**Lattice parameter c and band gap on the k-point mesh of crystals of space group P-31c that contain fluorine: calculated values**

This table holds calculated lattice parameter c and band gap on the k-point mesh for 7 crystals of space group P-31c that contain fluorine. The calculations used PBE+U and were run in VASP. Gaps under 0.1 eV are given as zero.

| crystal | c (Å) | gap on the k-point mesh (eV) |
|---|---|---|
| SrFeAgF6 | 10.060 | 2.2 |
| CdNiAgF6 | 9.566 | 0.0 |
| NaMgNiF6 | 8.838 | 2.1 |
| SrNiCuF6 | 10.503 | 0.0 |
| BaVCuF6 | 10.994 | 0.2 |
| LiCrHgF6 | 9.941 | 2.6 |
| CaLiVF6 | 9.906 | 2.6 |

Across the table, the band gap on the k-point mesh and the lattice parameter c vary without a clear pattern between them.